## Computed density and mean nearest-neighbour distance of crystals that contain oxygen

The density and mean nearest-neighbour distance given here for 13 crystals that contain oxygen were obtained by calculation, using PET-OMAD-S as implemented in UPET 0.3.1. The mean atomic mass needs no calculation. It is given by the formula of each crystal.

```
crystal	mean atomic mass (u)	density (g/cm³)	mean nearest-neighbour distance (Å)
Hf2N2O (Cm)	80	11.424	2.099
HfWO4 (Pmmm)	71	10.009	2.024
BaCdO2 (P4/mmm)	70	6.784	2.559
Lu2ScGaO6 (P-6m2)	56	7.400	2.041
GaAgO2 (I-42d)	52	6.499	1.975
WTeO6 (P4cc)	51	6.228	1.881
K2TaNbO6 (R3m)	45	5.851	2.113
MgZn5O6 (C222)	37	5.237	1.971
Si2GeSnO8 (Pm)	31	5.607	1.833
Mg4WSiO8 (P3m1)	31	4.652	1.856
Li2PdP2O7 (Imma)	25	3.232	1.646
Mg4TiSiO8 (P3m1)	22	3.277	1.821
SiO2 (C2)	20	1.927	1.622
```

Hf2N2O has the highest density in this set, 11.424 g/cm³, while SiO2 has the lowest, 1.927 g/cm³. Crystals with a higher density mostly have a higher mean atomic mass as well, though not in every case. Lu2ScGaO6 and BaCdO2 go against this tendency. The density of Lu2ScGaO6 (7.400 g/cm³) is higher than that of BaCdO2 (6.784 g/cm³), yet its mean atomic mass (56 u) is lower than the mean atomic mass of BaCdO2 (70 u). The greater room taken up by the atoms of BaCdO2 accounts for its lower density. At 17.2 Å³ per atom against 12.6 Å³ for Lu2ScGaO6, this outweighs the effect of the heavier atoms in BaCdO2. Averaged over the 4 crystals that contain silicon, the density is 3.866 g/cm³. For the remaining crystals the mean is 6.963 g/cm³.